### Elastic constant C12, elastic constant C11 and Debye temperature of crystals that contain boron

Here we compare elastic constant C12, elastic constant C11 and Debye temperature for 13 crystals that contain boron. The values come from calculations with PET-OMAD-S, run in UPET 0.3.1.

| crystal | C12 (GPa) | C11 (GPa) | elastic Debye temperature (K) |
|---|---|---|---|
| TaB (rock salt) | 87 | 553.05 | 517.2 |
| B3AsN2 (I-4m2) | 106 | 475.80 | 1098.5 |
| GaBN2 (R3m) | 174 | 383.84 | 822.0 |
| YCo3B2 (P6/mmm) | 99 | 363.41 | 576.2 |
| V2B (CdI2 type) | 114 | 336.80 | 472.2 |
| Ge2B13 (R-3m) | 143 | 330.70 | 799.1 |
| AlB2SbP2 (I-4m2) | 37 | 197.47 | 531.5 |
| LuBO3 (R-3c) | 91 | 183.73 | 319.1 |
| GaBSbP (P3m1) | 60 | 164.20 | 412.4 |
| Sc3InB (Pm-3m) | 34 | 156.86 | 401.1 |
| Ga3InB2P6 (P3m1) | 59 | 148.47 | 437.2 |
| Al6GaBAs8 (P-42m) | 55 | 111.84 | 384.6 |
| InBSb2 (R3m) | 33 | 71.87 | 219.2 |

Look at Debye temperature and elastic constant C11 side by side. A higher Debye temperature usually comes with a higher elastic constant C11. One exception is Ge2B13 compared with TaB. The Debye temperature of Ge2B13 is higher (799.1 K against 517.2 K). Its elastic constant C11, 330.70 GPa, is still lower than the 553.05 GPa of TaB.

Ga3InB2P6 and LuBO3 also break the pattern. Ga3InB2P6 has the higher Debye temperature, 437.2 K against 319.1 K. Yet its elastic constant C11 is lower: 148.47 GPa against 183.73 GPa. Debye temperature spans from 219.2 K for InBSb2 to 1098.5 K for B3AsN2. So B3AsN2 has the highest Debye temperature and InBSb2 the lowest Debye temperature.